Calculated electronic permittivity, maximum zone-centre phonon frequency without LO shift and formation energy for crystals that contain silicon

Calculations with PBE in Quantum ESPRESSO 7.5 gave electronic permittivity, maximum zone-centre phonon frequency without LO shift and formation energy for 11 crystals that contain silicon, as tabulated below.

| crystal | structure | electronic relative permittivity | max. phonon at Γ, no LO shift (cm⁻¹) | formation energy (eV/atom) |
|---|---|---|---|---|
| SiO2 | P2_13 | 2.20 | 1202 | -2.797 |
| MgSiN2 | Pna2_1 | 4.38 | 931 | -1.174 |
| Si5SnC6 | P3m1 | 7.56 | 912 | 0.003 |
| Si3N4 | I-43d | 4.70 | 907 | -0.997 |
| SiO2 | I4_1/amd | 3.27 | 895 | -2.556 |
| Si3SnO8 | C2/m | 3.78 | 848 | -2.256 |
| SiSnC2 | P3m1 | 8.42 | 827 | 0.429 |
| SnSiO4 | Cmmm | 4.19 | 805 | -1.973 |
| MgSiO3 | R-3 | 3.16 | 762 | -2.678 |
| MgSiN2 | R-3m | 5.23 | 751 | -0.893 |
| TiPtSi | half-Heusler | 18.24 | 282 | -0.946 |

Values of electronic permittivity range from 2.20 for SiO2 (P2_13) to 18.24 for TiPtSi. The table shows a tendency for formation energy to be higher where electronic permittivity is higher. TiPtSi and Si5SnC6 run against this tendency. TiPtSi has the higher electronic permittivity, 18.24 against 7.56, yet its formation energy is lower: -0.946 eV/atom against 0.003 eV/atom. Mean electronic permittivity is 3.32 for the 5 crystals that contain oxygen and 8.09 for the rest.